# Mean nearest-neighbour distance, minimum direct gap and electron affinity of films that contain aluminium

Here we list 10 films that contain aluminium together with their mean nearest-neighbour distance, minimum direct gap and electron affinity. The values are results of r2SCAN+D4 calculations that we run in the unnamed code.

| crystal | crystal structure | film | mean nearest-neighbour distance (Å) | minimum direct gap (eV) | electron affinity (eV) |
|---|---|---|---|---|---|
| Al2BN3(100) | Cmc2_1 | 4.5 Å | 1.68 | 2.232 | 2.401 |
| AlN(11-20) | wurtzite | 7.8 Å | 1.83 | 3.329 | 2.489 |
| Li3Al2GaO6(010) | C2/m | 4.3 Å | 1.85 | 3.074 | 2.570 |
| LaAlO3(11-20) | R-3c | 5.4 Å | 1.94 | 4.251 | 1.772 |
| Sr3Al2O6(101) | I4/mmm | 11.0 Å | 2.02 | 3.492 | 1.756 |
| GaAlP2(11-20) | P3m1 | 11.7 Å | 2.33 | 2.093 | 3.947 |
| AlP(10-10) | wurtzite | 16.7 Å | 2.33 | 2.299 | 3.745 |
| AlGaAsP(010) | Cm | 11.8 Å | 2.36 | 1.889 | 4.197 |
| GaAlAs2(11-20) | P3m1 | 4.0 Å | 2.39 | 2.272 | 3.650 |
| AlGaIn2P4(010) | Cm | 10.1 Å | 2.39 | 1.731 | 4.206 |

The table shows a tendency for electron affinity and mean nearest-neighbour distance to rise together. The tendency does not hold for AlN(11-20) and Sr3Al2O6(101). With 2.489 eV against 1.756 eV, AlN(11-20) has the larger electron affinity, yet its mean nearest-neighbour distance (1.83 Å) is smaller than that of Sr3Al2O6(101) (2.02 Å). GaAlP2(11-20) and GaAlAs2(11-20) likewise go against it. With 3.947 eV, GaAlP2(11-20) has a larger electron affinity than GaAlAs2(11-20) with 3.650 eV, yet the mean nearest-neighbour distance of GaAlP2(11-20) (2.33 Å) is smaller than that of GaAlAs2(11-20) (2.39 Å).